The table lists maximum atomic spin moment, distance to the site's neighbours and maximum gap near the Fermi level for 13 point defects in crystals that contain bromine. All values were calculated with PBE+D3(BJ) in VASP.

| crystal | crystal structure | defect | max. spin moment of an atom (μB) | mean distance to neighbours (Å) | max. gap near the Fermi level (eV) |
|---|---|---|---|---|---|
| SbSBr | Pnma | Te-doped, cell of 24 atoms | 0.3 | 3.001 | 0.9 |
| NbSeSBr2 | C2/m | Sb-doped, cell of 30 atoms | 0.3 | 2.532 | 0.4 |
| PdBr2 | C2/c | 4.17% Te | 0.3 | 2.521 | 0.2 |
| CdHgI2Br2 | P-4m2 | Te-doped, cell of 24 atoms | 0.4 | 2.775 | 0.3 |
| NiBr2 | R-3m | 14.3% In | 1.3 | 2.688 | 0.8 |
| HgIBr | P-4m2 | 25% Te | 0.4 | 2.721 | 0.5 |
| MgCdI2Br2 | Pmm2 | 12.5% Te | 0.4 | 2.761 | 1.6 |
| BeBr2 | Ibam | Sb-doped, cell of 30 atoms | 0.3 | 2.834 | 1.9 |
| SbBr3 | C2/m | Te-doped, cell of 32 atoms | 0.4 | 2.949 | 1.8 |
| Sb4S4I3Br | Pm | As-doped, cell of 24 atoms | 0.2 | 2.739 | 0.9 |
| BiBr3 | P-31m | 16.7% Te | 0.4 | 3.020 | 1.2 |
| BiSBr | Pnma | Sn-doped, cell of 24 atoms | 0.3 | 2.747 | 1.2 |
| CdHgBr4 | P-4m2 | Te-doped, +0.75% biaxial strain in the (001) plane, cell of 24 atoms | 0.4 | 2.706 | 0.7 |

BiBr3 with 16.7% Te has the largest distance to the site's neighbours, at 3.020 Å. PdBr2 with 4.17% Te has the smallest, at 2.521 Å. Crystals with a larger distance to the site's neighbours mostly have a larger maximum gap near the Fermi level as well. Te-doped CdHgI2Br2 and NiBr2 with 14.3% In are one exception. The distance to the site's neighbours of Te-doped CdHgI2Br2 is larger (2.775 Å against 2.688 Å). But its maximum gap near the Fermi level is smaller (0.3 eV against 0.8 eV). For the 3 crystals that contain antimony, the mean distance to the site's neighbours comes to 2.896 Å. For all other crystals, it comes to 2.731 Å.